**Table of ionisation energy and minimum direct gap for films that contain oxygen**

The following table holds results for 15 films that contain oxygen, namely their ionisation energy and minimum direct gap. These were computed with HSE06@PBE in GPAW. The crystal structures used here were relaxed beforehand with PBE.

| crystal | crystal structure | film | ionisation energy (eV) | minimum direct gap (eV) |
|---|---|---|---|---|
| HfSnO4(001) | P2/c | 7.9 Å | 7.279 | 3.831 |
| CsClO3(100) | Pmn2_1 | 13.1 Å | 7.368 | 6.772 |
| SiO2(0001) | P3_221 | 7.4 Å | 9.823 | 5.437 |
| GaBiO3(001) | C2/m | 20.7 Å | 5.948 | 3.025 |
| HfSiO4(010) | Cmmm | 13.1 Å | 8.503 | 3.492 |
| YNbO4(001) | P2/c | 8.0 Å | 8.414 | 5.677 |
| MgSiO3(100) | C2/m | 12.6 Å | 9.100 | 6.473 |
| KCaCO3F(11-20) | P-6m2 | 12.9 Å | 7.106 | 5.631 |
| ZnCdO2(11-20) | P3m1 | 6.9 Å | 7.125 | 2.217 |
| Mg2ZnCdO4(110) | P4mm | 6.6 Å | 6.117 | 3.223 |
| TaNO(010) | P2_1/c | 5.1 Å | 4.112 | 1.807 |
| MgBe3O4(010) | Cm | 4.3 Å | 7.144 | 5.302 |
| CdSO4(100) | Pmn2_1 | 9.9 Å | 8.982 | 4.888 |
| NaLaSeO(11-20) | R3m | 12.0 Å | 4.700 | 2.618 |
| Al2O3(10-11) | R-3c | 6.0 Å | 9.377 | 6.622 |

The minimum direct gap mostly follows the ionisation energy, so that a higher ionisation energy tends to come with a larger minimum direct gap. This does not hold for SiO2(0001) and CsClO3(100). Although SiO2(0001) has the higher ionisation energy of the two (9.823 eV against 7.368 eV), its minimum direct gap is smaller, at 5.437 eV against 6.772 eV. For HfSiO4(010) the ionisation energy is 8.503 eV, and for YNbO4(001) it is 8.414 eV, which is almost the same. The minimum direct gap, on the other hand, is 3.492 eV for HfSiO4(010) and 5.677 eV for YNbO4(001).